### Results for crystals of space group Pmm2: formation energy, mean nearest-neighbour distance and density

Calculated with PBEsol in Quantum ESPRESSO 7.5, the formation energy, mean nearest-neighbour distance and density of 7 crystals of space group Pmm2 are collected in the table below.

```
crystal     formation energy (eV/atom)  mean nearest-neighbour distance (Å)  density (g/cm³)
LiTi2AlO6                      −2.7436                                 1.79             2.85
TiNbPb2O6                      −2.2544                                 2.10             8.53
Au12Sn3Sb                      −0.0489                                 2.90            15.91
Ga4Sb3P                        −0.1583                                 2.50             5.37
Ti3NbO8                        −2.9511                                 1.87             2.92
Al3BSb2As2                      0.0075                                 2.42             4.34
Co3Ir                           0.0247                                 2.49            13.38
```

- Co3Ir has the highest formation energy, 0.0247 eV/atom, while Ti3NbO8 has the lowest, −2.9511 eV/atom.
- Where the formation energy is higher, the mean nearest-neighbour distance is usually larger too.
- Al3BSb2As2 and Ga4Sb3P run against this tendency: Al3BSb2As2 has the higher formation energy (0.0075 eV/atom against −0.1583 eV/atom), yet its mean nearest-neighbour distance is smaller, 2.42 Å against 2.50 Å.
- Co3Ir is a further exception. Its formation energy is higher than that of Au12Sn3Sb (0.0247 eV/atom against −0.0489 eV/atom), yet its mean nearest-neighbour distance is smaller than that of Au12Sn3Sb (2.49 Å against 2.90 Å).
- Of the crystals listed, 3 contain oxygen. Their mean formation energy is −2.6497 eV/atom, while that of the others is −0.0437 eV/atom.